**The electron affinity, surface energy and band gap of films with (110) faces**

The table lists 10 films with (110) faces with their electron affinity, surface energy and band gap. All values were calculated with PBEsol in VASP.

```
crystal         crystal structure    film  electron affinity (eV)  surface energy (J/m²)  band gap (eV)
CsKS(110)            half-Heusler   8.2 Å                   1.609                  0.215            1.7
HfNF(110)            half-Heusler  16.3 Å                   1.841                  1.186            3.2
Li2S(110)            antifluorite  22.1 Å                   2.088                  0.575            3.3
LiTeH(110)                 Pmc2_1   7.4 Å                   2.486                  0.158            2.6
ScAl2InN4(110)               Imma   6.5 Å                   3.068                  1.095            1.3
MgVO3(110)                   Cmcm  18.6 Å                   3.460                  1.202            0.4
MgZnSe2(110)                I-42d   6.2 Å                   3.548                  0.479            2.3
GaP(110)              zinc blende  21.1 Å                   4.333                  0.886            0.9
Zn2CdO3(110)               I4/mmm   9.0 Å                   4.700                  0.511            0.3
SnSeS(110)                 I4_1md   5.3 Å                   4.715                  0.333            0.8
```

The largest electron affinity belongs to SnSeS(110), at 4.715 eV. The smallest belongs to CsKS(110), at 1.609 eV. The electron affinity and the band gap tend to move in opposite directions. A larger electron affinity usually comes with a smaller band gap. An exception to the trend: Li2S(110) has a larger electron affinity than CsKS(110) (2.088 eV against 1.609 eV), but a larger band gap (3.3 eV against 1.7 eV).